The following data cover 6 gallium vacancies in crystals that contain nitrogen. For each crystal they give the gap between filled and empty levels and defect formation energy, calculated with PBE in Quantum ESPRESSO.

```
crystal,crystal structure,defect,gap between filled and empty levels (eV),defect formation energy (eV)
AlGa2In3N6,Cm,"Ga vacancy (site 1 of 2), cell of 35 atoms",0.05,6.873
Ga3InN4,P6_3mc,"Ga vacancy, cell of 31 atoms",0.14,6.674
Ga2InN3,P3m1,"Ga vacancy (site 4 of 4), cell of 35 atoms",0.00,6.515
GaIn3N4,P3m1,"Ga vacancy, cell of 31 atoms",0.04,5.916
AlGaPN,P3m1,"Ga vacancy, cell of 35 atoms",0.00,2.977
Ga2PN,P3m1,"Ga vacancy (site 4 of 6), cell of 35 atoms",0.00,2.488
```

The data show a tendency for the gap between filled and empty levels and the defect formation energy to move together. A crystal with a larger gap between filled and empty levels mostly has a higher defect formation energy. One exception concerns the Ga vacancy in Ga3InN4 and the Ga vacancy in AlGa2In3N6. Of the two, the Ga vacancy in Ga3InN4 has the larger gap between filled and empty levels, at 0.14 eV compared with 0.05 eV. Its defect formation energy of 6.674 eV is nevertheless lower than the 6.873 eV found for the Ga vacancy in AlGa2In3N6. The defect formation energy ranges from 2.488 eV for the Ga vacancy in Ga2PN to 6.873 eV for the Ga vacancy in AlGa2In3N6.

The defect energies assume exchange of atoms with the pure elements. The defects themselves are neutral.